### Outward shift of the neighbours and maximum shift of a host atom computed for point defects in crystals that contain selenium

For this table I ran LAMMPS 22 Jul 2025 with Stillinger-Weber on 13 point defects in crystals that contain selenium and took their outward shift of the neighbours and maximum shift of a host atom from the output.

```json
[
  {"crystal": "ZnCd3Se2S2", "crystal structure": "P3m1", "defect": "Cd-on-Se antisite (next to 1 Cd and 3 Zn), cell of 32 atoms", "mean outward shift of neighbours (Å)": 0.128, "max. shift of a host atom (Å)": 0.139},
  {"crystal": "Hg4SeS3", "crystal structure": "P-43m", "defect": "Hg vacancy, cell of 31 atoms", "mean outward shift of neighbours (Å)": -0.001, "max. shift of a host atom (Å)": 0.070},
  {"crystal": "ZnCdHgSe3", "crystal structure": "Imm2", "defect": "Zn vacancy, cell of 29 atoms", "mean outward shift of neighbours (Å)": -0.388, "max. shift of a host atom (Å)": 0.471},
  {"crystal": "Cd2TeSe", "crystal structure": "C222", "defect": "Cd vacancy, −3.6% biaxial strain in the (110) plane, cell of 31 atoms", "mean outward shift of neighbours (Å)": -0.223, "max. shift of a host atom (Å)": 0.481},
  {"crystal": "Cd2SeS", "crystal structure": "R3m", "defect": "S-on-Se antisite, cell of 28 atoms", "mean outward shift of neighbours (Å)": -0.058, "max. shift of a host atom (Å)": 0.058},
  {"crystal": "Zn2Hg2SeS3", "crystal structure": "P3m1", "defect": "Zn vacancy (site 2 of 2), cell of 31 atoms", "mean outward shift of neighbours (Å)": -0.225, "max. shift of a host atom (Å)": 0.957},
  {"crystal": "Cd3SeS2", "crystal structure": "Imm2", "defect": "S-on-Se antisite, cell of 30 atoms", "mean outward shift of neighbours (Å)": -0.058, "max. shift of a host atom (Å)": 0.059},
  {"crystal": "ZnCd2SeS2", "crystal structure": "P3m1", "defect": "Cd vacancy (next to 1 S and 3 Se), cell of 23 atoms", "mean outward shift of neighbours (Å)": -0.287, "max. shift of a host atom (Å)": 0.402},
  {"crystal": "ZnCd2Se2S", "crystal structure": "Imm2", "defect": "Zn vacancy, cell of 29 atoms", "mean outward shift of neighbours (Å)": -0.050, "max. shift of a host atom (Å)": 0.287},
  {"crystal": "Zn2Hg3Te4Se", "crystal structure": "R3m", "defect": "Zn vacancy (next to 4 Te), cell of 29 atoms", "mean outward shift of neighbours (Å)": -0.411, "max. shift of a host atom (Å)": 0.577},
  {"crystal": "Cd6Te2Se3S", "crystal structure": "P3m1", "defect": "Te vacancy (site 1 of 2), cell of 35 atoms", "mean outward shift of neighbours (Å)": -0.126, "max. shift of a host atom (Å)": 0.171},
  {"crystal": "Cd6Se5S", "crystal structure": "R3", "defect": "Cd vacancy (site 4 of 4), cell of 23 atoms", "mean outward shift of neighbours (Å)": 0.010, "max. shift of a host atom (Å)": 0.057},
  {"crystal": "Zn4SeS3", "crystal structure": "P-43m", "defect": "S vacancy, cell of 31 atoms", "mean outward shift of neighbours (Å)": 0.017, "max. shift of a host atom (Å)": 0.043}
]
```

The Cd-on-Se antisite in ZnCd3Se2S2 comes out on top in outward shift of the neighbours at 0.128 Å, while the Zn vacancy in Zn2Hg3Te4Se sits at the bottom with -0.411 Å. Where the outward shift of the neighbours is larger, the maximum shift of a host atom is mostly smaller. The Cd-on-Se antisite in ZnCd3Se2S2 and the S-on-Se antisite in Cd2SeS don't fit the trend. Although the Cd-on-Se antisite in ZnCd3Se2S2 has the larger outward shift of the neighbours (0.128 Å versus -0.058 Å), its maximum shift of a host atom is larger: 0.139 Å against 0.058 Å. The Cd vacancy in Cd2TeSe is another exception: its outward shift of the neighbours is larger than that of the Cd vacancy in ZnCd2SeS2 (-0.223 Å against -0.287 Å), yet its maximum shift of a host atom is larger (0.481 Å against 0.402 Å). Among the 10 crystals that contain sulfur, the mean outward shift of the neighbours is -0.065 Å, compared with -0.341 Å for the remaining ones.